The table covers 7 crystals that contain tin. Each row gives Debye temperature, density, formation energy and Young's modulus as calculated with MACE-MPA-0, using MACE 0.3.16.

```
crystal                elastic Debye temperature (K)  density (g/cm³)  formation energy (eV/atom)  Young's modulus (GPa)
Ba3Nb2SnO9 (P-3m1)                            334.63             5.86                       -2.71                  99.51
Na2SnO3 (Cmcm)                                335.15             3.83                       -1.74                  62.58
Ni2Pd4GeSn2 (Pm)                              223.31             9.87                       -0.39                  76.93
Cd2Cu2Ag2GeSnSe8 (C2)                         179.82             5.47                       -0.35                  37.98
AgAu2Sn3 (P-6m2)                              131.46             9.91                       -0.12                  35.20
SnPTe3 (P2_1/c)                               132.70             5.40                       -0.05                  22.99
Si14Ge4SnC (P1)                               413.41             3.30                        0.10                  97.51
```

The Debye temperature is highest for Si14Ge4SnC, at 413.41 K, and lowest for AgAu2Sn3, at 131.46 K. I see a tendency for the Debye temperature to be higher in crystals whose Young's modulus is higher. Against this tendency, Ba3Nb2SnO9 has a higher Young's modulus than Na2SnO3 (99.51 GPa against 62.58 GPa) and yet a lower Debye temperature (334.63 K against 335.15 K).